### Densities of states near the Fermi level across a set of crystals that contain carbon

For 12 crystals that contain carbon the table gives densities of states near the Fermi level. The numbers were calculated with r2SCAN, run in VASP 6.6.1. No calculation is needed for the mean atomic mass, since the formula fixes it.

| crystal | structure | mean atomic mass (u) | DOS within 0.2 eV of the Fermi level (states/eV per atom) |
|---|---|---|---|
| BaC2 | P6/mmm | 54 | 0.247 |
| TiTa2C3 | Immm | 74 | 0.291 |
| Si7C | Cm | 26 | 0.067 |
| Sn9C | I-4 | 108 | 0.021 |
| Mo2C | P-31m | 68 | 0.621 |
| Si3Ge4C | R3m | 48 | 0.065 |
| NiPd5C2 | C2 | 77 | 0.427 |
| TaNb4C5 | C2/m | 61 | 0.335 |
| ZrNbC | P3m1 | 65 | 0.967 |
| GeSn3C2 | P3m1 | 75 | 0.141 |
| Ti3VCN3 | P4mm | 31 | 0.479 |
| ZrHf3PC3 | Pmmm | 87 | 0.194 |

In this table, density of states near the Fermi level and mean atomic mass show no clear relation. ZrNbC has the highest density of states near the Fermi level in the table, 0.967 states/eV per atom, while Sn9C has the lowest, 0.021 states/eV per atom.